## Crystals that contain silver and their shear modulus, formation energy and elastic constant C12

We calculated the shear modulus, formation energy and elastic constant C12 of 9 crystals that contain silver. The method was PET-OMat-S. The calculations ran in UPET 0.3.1.

```
crystal,structure,shear modulus (GPa),formation energy (eV/atom),C12 (GPa)
La2AgAuSb4,P-4m2,32,-0.7616,44.18
GaAgSe2,I-42d,18,-0.4531,44.78
ScTlAg2S4,I-4,10,-0.6256,47.76
Y2AlAg5,R-3m,7,-0.2822,67.60
Hf2AgSb3,P-4m2,36,-0.3075,79.70
GaCuAg,P3m1,21,0.0259,81.57
Ni2AgRh,P3m1,59,0.1971,134.93
Co3Ag,P6_3/mmc,36,0.2977,138.71
AgMo3,P4/mmm,55,0.4252,151.89
```

The elastic constant C12 ranges from 44.18 GPa for La2AgAuSb4 to 151.89 GPa for AgMo3. Crystals with a higher elastic constant C12 mostly have a higher formation energy as well. The tendency does not hold for ScTlAg2S4 and GaAgSe2. The elastic constant C12 of ScTlAg2S4 is 47.76 GPa, that of GaAgSe2 is 44.78 GPa. The formation energy of ScTlAg2S4 is −0.6256 eV/atom, that of GaAgSe2 is −0.4531 eV/atom, so it is lower for ScTlAg2S4.